Computed Young's modulus and volume per atom of selected crystals that contain nitrogen

We computed the Young's modulus and volume per atom of 10 crystals that contain nitrogen with PBEsol+D3(BJ) in SIESTA. The values are listed below.

| crystal | Young's modulus (GPa) | volume per atom (Å³) |
|---|---|---|
| In3AsPN (Imm2) | 79.55 | 22.30 |
| Ga3AsPN (Imm2) | 132.08 | 17.46 |
| Al3P2N (P3m1) | 126.80 | 16.65 |
| Ca2ZnN2 (I4/mmm) | 126.41 | 15.08 |
| AlGaPN (R3m) | 146.73 | 14.90 |
| Al2PN (P3m1) | 139.88 | 14.77 |
| InAlN2 (P3m1) | 191.86 | 12.80 |
| MgGeN2 (P3m1) | 175.46 | 11.98 |
| MgGeN2 (R3m) | 172.00 | 11.98 |
| GaN (wurtzite) | 255.92 | 11.32 |

- The Young's modulus is highest for GaN (255.92 GPa) and lowest for In3AsPN (79.55 GPa).
- Looking down the table, one sees that the Young's modulus mostly runs opposite to the volume per atom: crystals with a larger volume per atom usually have a lower Young's modulus.
- Ga3AsPN is an exception to this trend: its volume per atom is larger than that of Ca2ZnN2 (17.46 Å³ against 15.08 Å³), yet its Young's modulus is higher (132.08 GPa against 126.41 GPa).
- If the table is split into the 5 crystals that contain phosphorus and the others, the mean Young's modulus is 125.01 GPa for the first group and 184.33 GPa for the second.